Comparing Debye temperature, mean nearest-neighbour distance and shear modulus in crystals that contain vanadium

Using UPET with PET-OMat-S+D3(BJ), the Debye temperature, mean nearest-neighbour distance and shear modulus were calculated for 12 crystals that contain vanadium. The table below shows what came out.

\begin{tabular}{lrrrr}
\hline
crystal & structure & elastic Debye temperature (K) & mean nearest-neighbour distance (Å) & shear modulus (GPa) \\
\hline
Sr2VGaO6 & Fm-3m & 614.2 & 2.072 & 99.16 \\
TaVO4 & R-3m & 589.0 & 2.080 & 119.61 \\
Ti3VO8 & Cm & 576.7 & 1.848 & 57.84 \\
V2Cd2O7 & Fd-3m & 576.2 & 1.961 & 88.61 \\
TaV3O10 & P1 & 530.2 & 1.777 & 67.92 \\
Ti2TaVO8 & Cm & 499.8 & 1.882 & 60.43 \\
MgVO3 & Cmcm & 457.2 & 1.849 & 31.31 \\
V2WMoO10 & P-4 & 362.4 & 1.747 & 33.94 \\
VRuSb & half-Heusler & 289.9 & 2.588 & 43.22 \\
LuVS4 & I4\_1/amd & 270.9 & 2.228 & 22.75 \\
Cs2V2I3Br3 & P-6m2 & 120.7 & 2.956 & 6.57 \\
Cs2V2I3Br3 & P-3m1 & 117.9 & 2.950 & 6.25 \\
\hline
\end{tabular}

Comparing any two crystals in the table, the one with the higher shear modulus will usually have the higher Debye temperature too. This is a general pattern rather than a rule without exceptions. One exception is given by TaV3O10 and Ti3VO8, with values of shear modulus of 67.92 GPa and 57.84 GPa and values of Debye temperature of 530.2 K and 576.7 K. Here the crystal with the higher shear modulus, TaV3O10, has the lower Debye temperature.

Let us look at one more case that does not follow the pattern. For VRuSb the shear modulus is 43.22 GPa and for MgVO3 it is 31.31 GPa, so VRuSb has the higher shear modulus. Even so, its Debye temperature of 289.9 K is lower than the value of 457.2 K for MgVO3. It helps to compare groups. Among the 8 crystals that contain oxygen, the shear modulus averages 69.85 GPa, whereas the remaining crystals average 19.70 GPa.